### Band gaps of crystals that contain sulfur

VASP was used with DSH to calculate band gaps. The calculations cover 12 crystals that contain sulfur. The table below gives the results. The structures used here come from a prior relaxation with r2SCAN. The mean atomic mass is fixed by the composition. The calculations play no part in it.

| crystal | structure | mean atomic mass (u) | band gap (eV) |
|---|---|---|---|
| CaSO4 | Cmcm | 22.7 | 10.20 |
| AgCSN | R3m | 41.5 | 4.88 |
| AlCuS2 | R-3m | 38.7 | 3.02 |
| Y2S3 | P-3m1 | 54.8 | 3.02 |
| AlAgS2 | P6_3/mmc | 49.7 | 3.01 |
| Y2Si2S7 | C2/m | 41.7 | 2.99 |
| AlAgS2 | R-3m | 49.7 | 2.96 |
| Al2Cu2TeS3 | C2 | 50.6 | 2.91 |
| AgHgSI | Pmma | 116.9 | 2.69 |
| AlCuSO | P2/m | 34.6 | 2.29 |
| Al2Cu2S3O | Pm | 36.7 | 2.29 |
| Al2Cu2SO3 | Pm | 32.6 | 1.41 |

No clear tendency links the mean atomic mass to the band gap in these data. For CaSO4, the band gap is 10.20 eV. No other crystal in the table reaches this value. At the other end, Al2Cu2SO3 has the smallest band gap, 1.41 eV.